Calculated gap between filled and empty levels and maximum atomic spin moment of fluorine interstitials in crystals that contain oxygen

Using VASP, I obtained the gap between filled and empty levels and maximum atomic spin moment of 7 fluorine interstitials in crystals that contain oxygen at the r2SCAN level. These calculated values are listed in the table. The structures used here had been relaxed with PBEsol in advance.

```
crystal     crystal structure                            defect  gap between filled and empty levels (eV)  max. spin moment of an atom (μB)
NiO                      R-3m  F interstitial, cell of 29 atoms                                      0.68                             1.570
SiO2                       P1  F interstitial, cell of 25 atoms                                      1.86                             0.712
GeSnO4                   Cmmm  F interstitial, cell of 25 atoms                                      1.87                             0.649
MgZnO2                 P4/mmm  F interstitial, cell of 33 atoms                                      1.23                             0.624
MgZnSi2O6                  R3  F interstitial, cell of 41 atoms                                      2.29                             0.547
TiO2                 P4_2/mnm  F interstitial, cell of 25 atoms                                      1.66                             0.427
ZrHfTiGeO8                I-4  F interstitial, cell of 25 atoms                                      0.29                             0.234
```

Knowing the gap between filled and empty levels of a crystal here gives no clear indication of its maximum atomic spin moment. The maximum atomic spin moment ranges from 0.234 μB for the F interstitial in ZrHfTiGeO8 to 1.570 μB for the F interstitial in NiO.